## Point defects in crystals that contain nitrogen and their computed distance to the site's neighbours, change in volume per atom and substitution energy

We calculated distance to the site's neighbours, change in volume per atom and substitution energy for 15 point defects in crystals that contain nitrogen. The method was PET-OMat-S, and the program was UPET.

```
crystal	crystal structure	defect	mean distance to neighbours (Å)	change in volume (%)	substitution energy (eV)
ZrHfN2	P-1	Sc-doped, cell of 32 atoms	2.27	-0.370	-0.6
TaNbN2	Cm	Hf-doped, cell of 24 atoms	2.26	0.487	-0.9
WMoN2	Pmc2_1	Nb-doped, cell of 32 atoms	2.24	0.585	-0.9
HfTi2CN2	Imm2	Mn-doped, cell of 30 atoms	2.22	-0.116	3.1
Ti5NbN6	P-3m1	Hf-doped, cell of 48 atoms	2.21	0.340	-1.6
AlGaPN	P3m1	Fe-doped, cell of 36 atoms	2.20	-0.601	1.5
TaNO	P2_1/c	Zr-doped, cell of 24 atoms	2.19	1.538	-0.3
TiN	rock salt	B-doped, cell of 32 atoms	2.14	1.006	2.6
ZrSi2Ge3N8	Imm2	Sn-doped, cell of 28 atoms	2.14	2.540	0.9
Al2InAsN2	I-4m2	Zn-doped, cell of 30 atoms	2.12	-2.423	-0.7
Ge2SiN4	Imma	Sb-doped, cell of 28 atoms	2.07	2.780	2.3
SiGe4SnN8	C2/m	Sb-doped, cell of 28 atoms	2.05	2.718	1.7
Si5GeN8	I-4	Ga-doped, cell of 28 atoms	1.92	2.371	2.7
VFeN2	P-4m2	Cr-doped, cell of 32 atoms	1.87	-0.502	0.8
Ge3N4	P6_3/m	Si-doped, cell of 28 atoms	1.76	-1.488	-2.4
```

The substitution energy and the distance to the site's neighbours show no clear relation in this table. The 5 crystals that contain germanium have a mean distance to the site's neighbours of 1.99 Å. The others average 2.17 Å. Of all entries, Sc-doped ZrHfN2 has the largest distance to the site's neighbours (2.27 Å). Si-doped Ge3N4 has the smallest (1.76 Å).

All defects are treated as neutral. The energies refer to exchange of atoms with the pure elements.